For 8 crystals of space group P3m1, the mean nearest-neighbour distances were computed at the PBEsol level with VASP 6.6.1. The results are collected in the table. Mean atomic masses are obtained from the formulas alone and were not calculated.

| crystal | mean atomic mass (u) | mean nearest-neighbour distance (Å) |
|---|---|---|
| Ag5Au4Sb3 | 141.0 | 2.840 |
| Cd4Hg2Te3Se3 | 122.5 | 2.698 |
| Ga6Sb5As | 91.8 | 2.596 |
| InCoNi | 77.5 | 2.494 |
| EuGeP2 | 71.6 | 2.429 |
| AlGa2SbN2 | 52.7 | 2.065 |
| Zn3SnO4 | 47.4 | 2.008 |
| HfSiGe2O8 | 40.0 | 1.696 |

Among the crystals listed, Ag5Au4Sb3 has the largest mean nearest-neighbour distance, at 2.840 Å, and HfSiGe2O8 the smallest, at 1.696 Å. The crystals are ranked identically by mean atomic mass and by mean nearest-neighbour distance.